We calculated the band gap, elastic constant C44, shear modulus and elastic constant C13 of 7 crystals that contain lanthanum with PBE, using the unnamed plane-wave code. The results are listed below.

| crystal | band gap (eV) | C44 (GPa) | shear modulus (GPa) | C13 (GPa) |
|---|---|---|---|---|
| LaMgBiSb (P4/nmm) | 0.00 | 27 | 25.48 | 33 |
| LaMgGa (P-62m) | 0.00 | 47 | 33.58 | 35 |
| La4InGe4Sn (P4/m) | 0.00 | 41 | 28.75 | 47 |
| LaAl3Pt (I4mm) | 0.00 | 48 | 43.90 | 73 |
| LaSc2AlO6 (R3) | 4.21 | 55 | 63.95 | 93 |
| NaLaZr2O6 (P4/mmm) | 3.17 | 56 | 75.01 | 99 |
| LaLuRh6B4 (P6/mmm) | 0.00 | 93 | 105.36 | 140 |

The elastic constant C13 is highest for LaLuRh6B4, at 140 GPa, and lowest for LaMgBiSb, at 33 GPa. Crystals with a higher elastic constant C44 mostly have a higher elastic constant C13 as well. LaMgGa and La4InGe4Sn run counter to this tendency. The elastic constant C44 of LaMgGa (47 GPa) exceeds that of La4InGe4Sn (41 GPa), whereas the elastic constant C13 of LaMgGa (35 GPa) is lower than that of La4InGe4Sn (47 GPa). With PBE, calculated band gaps tend to come out smaller than measured values.